Listed below are the calculated electron mean free path at 300 K, volume per atom and basal-plane phonon-limited resistivity at 300 K of 7 crystals that contain nickel. All values come from PBEsol calculations carried out in the unnamed code.

```
crystal            electron mean free path at 300 K (nm)  volume per atom (Å³)  basal-plane phonon-limited resistivity at 300 K (μΩ cm)
Hf2Ni (I4/mcm)                                         2                 17.26                                                   124.70
CaNi2Si2 (I4/mmm)                                      8                 14.89                                                    13.19
Ta2Al3Ni (R-3m)                                        7                 14.48                                                    26.24
YNi2P2 (I4/mmm)                                       11                 13.64                                                    18.76
Al2Ni (P-62m)                                          9                 13.16                                                    17.43
NiCu3 (P4/mmm)                                        26                 11.03                                                     3.07
Ni3Ge (P6_3/mmc)                                      11                 10.96                                                    21.20
```

The volume per atom is largest for Hf2Ni, at 17.26 Å³, and smallest for Ni3Ge, at 10.96 Å³. As a general tendency, the electron mean free path at 300 K is shorter where the volume per atom is larger. One exception concerns CaNi2Si2 and Ta2Al3Ni. The volume per atom is larger for CaNi2Si2 (14.89 Å³) than for Ta2Al3Ni (14.48 Å³), while the electron mean free path at 300 K of CaNi2Si2, at 8 nm, is longer than that of Ta2Al3Ni, at 7 nm. For NiCu3 and Ni3Ge, the volume per atom is nearly equal (11.03 Å³ and 10.96 Å³), while the electron mean free path at 300 K differs markedly (26 nm and 11 nm).